Sheets that contain tantalum and their density of states near the Fermi level, mean nearest-neighbour distance, work function and layer spacing

This table gives density of states near the Fermi level, mean nearest-neighbour distance, work function and layer spacing for 6 sheets that contain tantalum. The values are not measured. They were calculated with rev-vdW-DF2, using CP2K 2026.2.

```
crystal                            form  DOS within 0.2 eV of the Fermi level (states/eV per atom)  mean nearest-neighbour distance (Å)  work function (eV)  layer spacing (Å)
HfTaSe4                        2 layers                                                        0.4                                2.624                4.96              6.220
TaWS4                          3 layers                                                        0.4                                2.429                5.93              6.034
Ta2PdS6                        2 layers                                                        0.1                                2.412                5.63              5.819
TaSnS4                         2 layers                                                        0.4                                2.485                6.03              5.688
TaS2       turned 180°, S over a hollow                                                        0.8                                2.475                6.16              6.032
TaNbSe2S2                      2 layers                                                        0.7                                2.512                5.97              6.299
```

Of all crystals in the table, TaS2 has the largest work function and HfTaSe4 the smallest. When the crystals are compared by density of states near the Fermi level, those with a higher density of states near the Fermi level mostly also have a larger work function. The tendency does not hold for HfTaSe4 and Ta2PdS6. For HfTaSe4, the density of states near the Fermi level is 0.4 states/eV per atom and the work function is 4.96 eV. For Ta2PdS6, they are 0.1 states/eV per atom and 5.63 eV. So HfTaSe4 has the higher density of states near the Fermi level but the smaller work function.